Calculated lattice parameter c, density, mean nearest-neighbour distance and lattice parameter b for crystals of space group Cmmm that contain boron

The table lists lattice parameter c, density, mean nearest-neighbour distance and lattice parameter b for 18 crystals of space group Cmmm that contain boron, calculated with SevenNet-l3i5 in SevenNet.

| crystal | c (Å) | density (g/cm³) | mean nearest-neighbour distance (Å) | b (Å) |
|---|---|---|---|---|
| Mn2AlB2 | 2.84 | 5.8 | 2.009 | 11.083 |
| MgMn2B2 | 2.84 | 5.2 | 2.064 | 12.204 |
| Mn2GaB2 | 2.88 | 7.2 | 2.022 | 10.987 |
| Sc2InBN4 | 2.88 | 5.1 | 2.027 | 9.650 |
| Mn2InB2 | 2.89 | 7.6 | 2.100 | 12.617 |
| AlFe2B2 | 2.90 | 5.8 | 2.012 | 11.044 |
| Cr2AlB2 | 2.94 | 5.3 | 2.025 | 11.057 |
| MnWMoB2 | 3.17 | 11.1 | 2.156 | 8.176 |
| RuWMoB2 | 3.26 | 11.8 | 2.159 | 8.327 |
| Hf3TiB4 | 3.37 | 9.6 | 2.349 | 9.522 |
| AlCu2B2 | 3.43 | 5.6 | 2.009 | 10.129 |
| Hf2AlB2 | 3.50 | 10.1 | 2.242 | 12.056 |
| LuAlB4 | 3.51 | 6.9 | 1.966 | 9.273 |
| URuB4 | 3.53 | 10.4 | 1.983 | 9.398 |
| UOsB4 | 3.54 | 12.8 | 1.980 | 9.420 |
| LuGaB4 | 3.59 | 7.9 | 1.973 | 9.305 |
| UReB4 | 3.62 | 12.6 | 1.984 | 9.342 |
| UWB4 | 3.65 | 12.2 | 1.999 | 9.399 |

With only one element changing down its group, the lattice parameter c increases throughout: Mn2AlB2 2.84 Å, Mn2GaB2 2.88 Å, Mn2InB2 2.89 Å. Crystals with a larger lattice parameter c mostly have a higher density.

AlCu2B2 is an exception: its lattice parameter c is larger than that of Mn2InB2 (3.43 Å against 2.89 Å), yet its density is lower (5.6 g/cm³ against 7.6 g/cm³). The 4 crystals that contain uranium have a mean lattice parameter c of 3.58 Å, the others one of 3.14 Å. Whether all of these crystals can be made does not follow from the calculations. Some are known only on paper.